# Volume per atom and formation energy for crystals that contain barium

For 11 crystals that contain barium, the volume per atom and formation energy were calculated with HSE06 in the unnamed plane-wave code. The values are given below.

| crystal | volume per atom (Å³) | formation energy (eV/atom) |
|---|---|---|
| BaSiO3 (cubic perovskite) | 10.76 | -2.56 |
| Ba2TiRuO6 (P4/mmm) | 12.61 | -2.53 |
| Ba3Ti2TaO9 (P-3m1) | 12.98 | -3.17 |
| Ba2CeRuO6 (Fm-3m) | 14.73 | -2.59 |
| Ba2LaRuO6 (R-3) | 15.52 | -2.46 |
| BaTi2PbS6 (P4/mmm) | 21.67 | -1.33 |
| BaTiS3 (cubic perovskite) | 22.08 | -1.80 |
| BaTiS3 (P4mm) | 22.40 | -1.81 |
| BaAu5 (P6/mmm) | 23.47 | -0.30 |
| BaSn5 (P6/mmm) | 30.08 | -0.28 |
| BaPb5 (P6/mmm) | 33.23 | -0.28 |

A larger volume per atom tends to go with a higher formation energy, though not in every case. An exception is Ba3Ti2TaO9: its volume per atom is larger than that of BaSiO3 (12.98 Å³ against 10.76 Å³), yet its formation energy is lower (-3.17 eV/atom against -2.56 eV/atom). The tendency is also not followed by Ba2CeRuO6 when compared with Ba2TiRuO6. Although a larger volume per atom is recorded for Ba2CeRuO6 (14.73 Å³, against 12.61 Å³ for Ba2TiRuO6), its formation energy of -2.59 eV/atom is lower than that of Ba2TiRuO6, which is -2.53 eV/atom. The 5 crystals that contain oxygen have a mean formation energy of -2.66 eV/atom, the others one of -0.97 eV/atom.